What follows is a table of maximum shift of a host atom and defect formation energy for 12 germanium vacancies, computed with MACE-MPA-0 in MACE.

| crystal | crystal structure | defect | max. shift of a host atom (Å) | defect formation energy (eV) |
|---|---|---|---|---|
| Si2Ge3Sn | P3m1 | Ge vacancy (next to 1 Si and 3 Sn), cell of 23 atoms | 0.43 | 0.7 |
| Li2CdGe | Heusler | Ge vacancy, cell of 31 atoms | 0.05 | 0.9 |
| HfGe2 | Cmcm | Ge vacancy (8-fold site), cell of 29 atoms | 0.17 | 1.1 |
| Ge7Sn | Pmn2_1 | Ge vacancy (site 1 of 7), cell of 31 atoms | 1.78 | 1.3 |
| PdGe | Pnma | Ge vacancy, cell of 31 atoms | 0.11 | 1.3 |
| Ti2SiGe | Pmmm | Ge vacancy, cell of 31 atoms | 0.18 | 1.8 |
| Si7Ge9 | Pm | Ge vacancy (site 5 of 9), cell of 31 atoms | 0.34 | 1.9 |
| RuGeS | Pmn2_1 | Ge vacancy, cell of 23 atoms | 0.17 | 1.9 |
| SiGe5 | P6_3mc | Ge vacancy (site 1 of 5), cell of 35 atoms | 0.32 | 2.1 |
| FeGe | P6/mmm | Ge vacancy (site 1 of 2), cell of 35 atoms | 0.05 | 2.4 |
| Si3GeC4 | P3m1 | Ge vacancy, cell of 31 atoms | 0.12 | 4.9 |
| SiGe3Sn2N8 | C2/m | Ge vacancy (6-fold site), cell of 27 atoms | 0.24 | 5.3 |

No clear trend links maximum shift of a host atom to defect formation energy in this set. For the 3 entries that contain tin, the mean maximum shift of a host atom comes to 0.82 Å. The remaining crystals average 0.17 Å. For these defects, the charge is neutral and the reference for exchanged atoms is the pure elements.